# Crystals that contain sulfur: effective electron mass, minimum direct gap and density

For 7 crystals that contain sulfur, the effective electron mass, minimum direct gap and density are given in the following table. The values were obtained from calculations with BLYP+D3(BJ) in SIESTA. The column of mean atomic mass was not produced by the calculations. It is simply worked out from the formula.

```json
[
  {"crystal": "Mg3TeSeS (Imm2)", "electron mass (mₑ)": 0.231, "mean atomic mass (u)": 51.92, "minimum direct gap (eV)": 2.50, "density (g/cm³)": 3.25},
  {"crystal": "Ag3PS4 (I-42m)", "electron mass (mₑ)": 0.208, "mean atomic mass (u)": 60.35, "minimum direct gap (eV)": 1.38, "density (g/cm³)": 4.61},
  {"crystal": "Ga2SeS (P6_3mc)", "electron mass (mₑ)": 0.123, "mean atomic mass (u)": 62.62, "minimum direct gap (eV)": 0.82, "density (g/cm³)": 4.52},
  {"crystal": "Zn3TeSeS (Imm2)", "electron mass (mₑ)": 0.107, "mean atomic mass (u)": 72.46, "minimum direct gap (eV)": 1.14, "density (g/cm³)": 5.06},
  {"crystal": "Ga4Se3S (R3m)", "electron mass (mₑ)": 0.100, "mean atomic mass (u)": 68.48, "minimum direct gap (eV)": 0.54, "density (g/cm³)": 4.77},
  {"crystal": "Cd3TeSeS (Imm2)", "electron mass (mₑ)": 0.068, "mean atomic mass (u)": 95.98, "minimum direct gap (eV)": 0.59, "density (g/cm³)": 5.41},
  {"crystal": "MgHg4S5 (I-4m2)", "electron mass (mₑ)": 0.047, "mean atomic mass (u)": 98.70, "minimum direct gap (eV)": 0.33, "density (g/cm³)": 6.58}
]
```

A higher density mostly goes with a higher mean atomic mass in this table, but not in every case. The trend does not hold everywhere. Compared with Ga2SeS, Ag3PS4 has a higher density (4.61 g/cm³ against 4.52 g/cm³), but its mean atomic mass is lower (60.35 u against 62.62 u). In general, density is mean atomic mass over volume per atom. When u and Å³ are used, multiplication by 1.6605 gives the density in g/cm³.